### Maximum zone-centre phonon frequency without LO shift, electronic permittivity and static permittivity of crystals that contain carbon from calculation

We calculated the maximum zone-centre phonon frequency without LO shift, electronic permittivity and static permittivity of 11 crystals that contain carbon with r2SCAN+D3(BJ) as implemented in the unnamed plane-wave code, and the table that follows reports the values obtained.

| crystal | structure | max. phonon at Γ, no LO shift (cm⁻¹) | electronic relative permittivity | static relative permittivity |
|---|---|---|---|---|
| Na2C2SN2O | Pm | 2253.0 | 2.476 | 6.6 |
| SnAs2H22C16Br6F2 | P-1 | 3207.0 | 2.981 | 4.3 |
| CuBC4N4 | P-43m | 2320.8 | 3.141 | 3.3 |
| PH13C16O2 | P-1 | 3236.2 | 3.701 | 4.2 |
| CdCN2 | R-3m | 2051.8 | 4.152 | 10.7 |
| Au2C2SN2O | Pm | 2265.1 | 4.477 | 5.1 |
| CuSeCN | P6_3mc | 2199.4 | 4.617 | 5.4 |
| CuCSN | P6_3mc | 2212.7 | 4.669 | 5.3 |
| Si7SnC8 | P3m1 | 965.8 | 6.923 | 10.3 |
| GeC | P3m1 | 799.3 | 7.531 | 10.5 |
| GeSiC2 | P-6m2 | 940.5 | 7.687 | 11.3 |

Within the table, PH13C16O2 has the highest maximum zone-centre phonon frequency without LO shift, at 3236.2 cm⁻¹, while GeC has the lowest, at 799.3 cm⁻¹. On the whole, the static permittivity is lower where the maximum zone-centre phonon frequency without LO shift is higher, even if not every pair of crystals follows this pattern. Not all crystals follow the trend, as Na2C2SN2O and CuSeCN show. The maximum zone-centre phonon frequency without LO shift is higher for Na2C2SN2O (2253.0 cm⁻¹ versus 2199.4 cm⁻¹), but the static permittivity of Na2C2SN2O, 6.6, is higher than that of CuSeCN, 5.4. For the 3 crystals that contain oxygen, the mean maximum zone-centre phonon frequency without LO shift is 2584.8 cm⁻¹, and for all other crystals in the table it is 1837.2 cm⁻¹.